Here we give the Young's modulus, density and volume per atom for 12 crystals of space group P-43m. These are calculated values, obtained with PET-OMat-S in UPET.

| crystal | Young's modulus (GPa) | density (g/cm³) | volume per atom (Å³) |
|---|---|---|---|
| MnInNiAu | 50.04 | 10.89 | 16.21 |
| Y3ScPt4Bi4 | 108.74 | 10.66 | 25.02 |
| MnPtSb | 70.03 | 9.95 | 20.67 |
| Cd4Te3S | 35.20 | 5.34 | 33.61 |
| Zn3Cu3P4 | 71.86 | 5.02 | 16.89 |
| MgZn3O4 | 115.13 | 4.78 | 12.35 |
| Si3Sb4 | 60.39 | 4.73 | 28.64 |
| Y3ZnTlAs4 | 17.03 | 4.68 | 32.99 |
| In3BP4 | 100.56 | 4.54 | 21.89 |
| LiAg3Cl4 | 13.02 | 3.79 | 25.84 |
| Ca4GeBr4 | 9.01 | 2.81 | 36.25 |
| SrLiAl3P4 | 34.17 | 2.42 | 22.80 |

There is a general trend for the Young's modulus to fall as the volume per atom rises, although it does not hold for every crystal. Y3ScPt4Bi4 goes against the trend when set beside MnInNiAu. Its volume per atom is larger, 25.02 Å³ against 16.21 Å³, while its Young's modulus is higher, 108.74 GPa against 50.04 GPa. The highest Young's modulus in the table, 115.13 GPa, is found for MgZn3O4. At the other end, Ca4GeBr4 has the lowest Young's modulus, 9.01 GPa.